### Calculated distance to the site's neighbours and change in volume per atom of point defects in crystals that contain nickel

We calculated the distance to the site's neighbours and change in volume per atom of 13 point defects in crystals that contain nickel with PET-OMat-S, using UPET. The values are collected below.

```
crystal,crystal structure,defect,mean distance to neighbours (Å),change in volume (%)
Fe2Co3Ni3,Pmmm,16.7% Mn,2.5258,0.93
Ti2MnNiO6,R3,"Cu-doped, cell of 40 atoms",2.1656,0.05
NiSi2,fluorite,25% Co,2.3177,-1.80
NiB,Cmcm,8.33% Cu,2.2086,0.94
AlNi,P3m1,8.33% Fe,2.6243,0.55
Ti4NiRu5,P4/mmm,10% Fe,2.7582,-0.60
LiZn2Ni,Heusler,12.5% W,2.6553,1.08
TiBeNi2,P4/mmm,25% W,2.6400,0.02
VNiPt,Imm2,11.1% Li,2.6674,0.27
Zr3Ni3Sb4,I-43d,12.5% Sn,2.5703,0.05
FeNi3Pt2,P4/mmm,25% Ag,2.6865,0.91
NiSi,P2_13,12.5% Al,2.6172,5.97
Ni3IrSi4,Pm,6.25% Al,2.5236,0.39
```

The largest distance to the site's neighbours in the table belongs to Ti4NiRu5 with 10% Fe (2.7582 Å), the smallest to Cu-doped Ti2MnNiO6 (2.1656 Å). We see no clear link between the distance to the site's neighbours and the change in volume per atom among these crystals. The distance to the site's neighbours hardly separates TiBeNi2 with 25% W (2.6400 Å) from NiSi with 12.5% Al (2.6172 Å). The change in volume per atom does, at 0.02 % against 5.97 %.